Calculations with rev-vdW-DF2 in VASP gave the maximum zone-centre phonon frequency without LO shift, mean nearest-neighbour distance and density of 11 crystals that contain carbon. The table below shows the results. The column for mean atomic mass is taken from the formula of each crystal. It is not a calculated result.

```
crystal    structure  max. phonon at Γ, no LO shift (cm⁻¹)  mean nearest-neighbour distance (Å)  mean atomic mass (u)  density (g/cm³)
Ta2C       CdI2 type                                   653                                 2.19                   125             15.0
Ta3AlC         Pm-3m                                   699                                 2.31                   116             12.4
SnPbCO          P3m1                                   561                                 2.22                    88              7.6
BaSnCO          P3m1                                   474                                 2.24                    71              5.7
Nb2C       CdI2 type                                   620                                 2.19                    66              7.8
SnC         P6_3/mmc                                   701                                 2.07                    65              5.2
AlCo3C         Pm-3m                                   665                                 2.00                    43              7.1
AlFe3C         Pm-3m                                   692                                 2.02                    41              6.6
NbSiC2           R3m                                   855                                 1.77                    36              4.7
Cu2C2SN2O         Pm                                  2200                                 1.42                    28              3.0
Li2C2SN2O         Pm                                  2242                                 1.45                    14              1.6
```

Among these crystals, the maximum zone-centre phonon frequency without LO shift is highest for Li2C2SN2O and lowest for BaSnCO. The values are 2242 cm⁻¹ and 474 cm⁻¹. Most crystals with a larger mean nearest-neighbour distance show a lower maximum zone-centre phonon frequency without LO shift.

Compare Ta3AlC and Nb2C. The mean nearest-neighbour distance is 2.31 Å for Ta3AlC and 2.19 Å for Nb2C. The maximum zone-centre phonon frequency without LO shift is 699 cm⁻¹ for Ta3AlC and 620 cm⁻¹ for Nb2C. So Ta3AlC has the larger mean nearest-neighbour distance but the higher maximum zone-centre phonon frequency without LO shift. The table holds 4 crystals that contain oxygen. The mean maximum zone-centre phonon frequency without LO shift is 1369 cm⁻¹ for these and 698 cm⁻¹ for the rest.